## Computed lattice parameter c, basal-plane phonon-limited resistivity at 300 K and bulk modulus of selected crystals of space group P6_3mc that contain carbon

For each of 8 crystals of space group P6_3mc that contain carbon, the table lists the lattice parameter c, basal-plane phonon-limited resistivity at 300 K and bulk modulus. These are computed values, obtained with PBEsol as implemented in the unnamed plane-wave code.

| crystal | c (Å) | basal-plane phonon-limited resistivity at 300 K (μΩ cm) | bulk modulus (GPa) |
|---|---|---|---|
| ZrTaAlC | 14.217 | 16.26 | 168 |
| NbAlWC | 13.649 | 12.94 | 206 |
| TaAlMoC | 13.562 | 13.87 | 204 |
| TiAlWC | 13.554 | 16.37 | 188 |
| TiRuWC | 13.341 | 31.91 | 270 |
| TiMoSiC | 12.280 | 29.91 | 210 |
| TaSiC2 | 10.972 | 43.67 | 210 |
| NbSiC2 | 10.972 | 51.51 | 201 |

The basal-plane phonon-limited resistivity at 300 K ranges from 12.94 μΩ cm for NbAlWC to 51.51 μΩ cm for NbSiC2. If one sorts the crystals by lattice parameter c, the basal-plane phonon-limited resistivity at 300 K mostly moves the other way: a larger lattice parameter c tends to come with a lower basal-plane phonon-limited resistivity at 300 K. Compare ZrTaAlC with NbAlWC. The lattice parameter c of ZrTaAlC is larger (14.217 Å against 13.649 Å), while its basal-plane phonon-limited resistivity at 300 K is higher (16.26 μΩ cm against 12.94 μΩ cm), contrary to the tendency. The 4 crystals that contain aluminium have a mean basal-plane phonon-limited resistivity at 300 K of 14.86 μΩ cm. For the others, the mean is 39.25 μΩ cm.